### Table of calculated mean nearest-neighbour distance, effective hole mass, electron affinity and energy above the bulk for sheets that contain oxygen

Calculations with VASP 6.6.1 at the rev-vdW-DF2 level yielded the mean nearest-neighbour distance, effective hole mass, electron affinity and energy above the bulk reported below for 7 sheets that contain oxygen.

```
crystal          form  mean nearest-neighbour distance (Å)  hole mass (mₑ)  electron affinity (eV)  energy above the bulk (J/m²)
PtO2         3 layers                                 2.05            1.96                     5.8                          0.39
V2Sn3O8      3 layers                                 1.84            1.25                     3.7                          0.34
Tl4O3        2 layers                                 2.38            0.74                     3.8                          0.31
LiSbO2       2 layers                                 1.99            0.72                     3.6                          0.22
GeO          3 layers                                 2.08            1.51                     3.8                          0.50
PbC2O4       2 layers                                 1.43            1.86                     3.0                          0.56
MoBr2O2  single layer                                 2.04            1.14                     5.9                          0.20
```

Across the table, the effective hole mass generally follows the energy above the bulk: where the energy above the bulk is higher, the effective hole mass is usually larger too. This trend does not hold for every pair, however. Of Tl4O3 and MoBr2O2, Tl4O3 has the higher energy above the bulk (0.31 J/m² against 0.20 J/m²), yet its effective hole mass (0.74 mₑ) is smaller than that of MoBr2O2 (1.14 mₑ).